# Computed elastic constant C12, Poisson's ratio and volume per atom across crystals that contain selenium

The table below lists elastic constant C12, Poisson's ratio and volume per atom for 8 crystals that contain selenium. All values were calculated with r2SCAN+D4 in VASP.

| crystal | C12 (GPa) | Poisson's ratio | volume per atom (Å³) |
|---|---|---|---|
| MgHgSe2 (P3m1) | 44.61 | 0.3683 | 27.615 |
| Mg4Te3Se (P3m1) | 33.42 | 0.3465 | 31.396 |
| MgSe (zinc blende) | 44.75 | 0.3452 | 25.937 |
| ZnSe (zinc blende) | 55.16 | 0.3184 | 22.454 |
| K4SeS (R-3m) | 13.25 | 0.2950 | 35.481 |
| BiSe (P-3m1) | 28.65 | 0.2796 | 30.148 |
| Bi2Se3 (R-3m) | 24.24 | 0.2454 | 29.199 |
| BeSe (zinc blende) | 54.33 | 0.2163 | 17.071 |

Among these crystals, ZnSe has the highest elastic constant C12 (55.16 GPa) and K4SeS the lowest (13.25 GPa). Crystals with a larger volume per atom tend to have a lower elastic constant C12. Compare Mg4Te3Se and Bi2Se3: the volume per atom is larger for Mg4Te3Se (31.396 Å³ against 29.199 Å³), while the elastic constant C12 of Mg4Te3Se is higher (33.42 GPa against 24.24 GPa).